We calculated the effective electron mass and band gap of 13 crystals that contain oxygen with revPBE+D3(BJ), using CP2K. The results are listed below. No calculation is needed for the mean atomic mass, since the formula determines it.

```
crystal	structure	electron mass (mₑ)	band gap (eV)	mean atomic mass (u)
SnSiO4	P2	0.487	2.6	35.13
Zn3N2O8	P2_1/c	0.398	3.0	27.09
SiO2	rutile	0.488	5.4	20.03
MgSiO3	C2/m	0.435	4.6	20.08
RbNaO	P4/nmm	0.375	0.9	41.49
RbKAl2Ge2O8	P3	0.470	3.9	32.27
Si2N2O	Cmc2_1	0.472	5.5	20.04
RbAlGeO4	P6_3	0.461	3.9	35.58
Si2GeSnO8	Pmmm	0.282	2.1	31.29
Ca12BiSb3P2O3	Fmm2	0.223	1.0	55.48
Ca10ZnCdO12	C2/m	0.445	3.2	32.11
Si2SnO6	C2	0.582	3.4	30.10
Ca12Bi2Sb3PO3	Fmm2	0.211	0.9	63.96
```

There is a tendency for the band gap to be larger when the effective electron mass is larger. SnSiO4 and MgSiO3 run counter to this tendency. The effective electron mass of SnSiO4 (0.487 mₑ) exceeds that of MgSiO3 (0.435 mₑ), whereas the band gap of SnSiO4 (2.6 eV) is smaller than that of MgSiO3 (4.6 eV).

With an effective electron mass of 0.487 mₑ for SnSiO4 and 0.488 mₑ for SiO2, the two are close, yet their band gaps differ: 2.6 eV against 5.4 eV. The effective electron mass is largest for Si2SnO6, at 0.582 mₑ, and smallest for Ca12Bi2Sb3PO3, at 0.211 mₑ. The 3 crystals that contain calcium have a mean effective electron mass of 0.293 mₑ, the others a mean of 0.445 mₑ.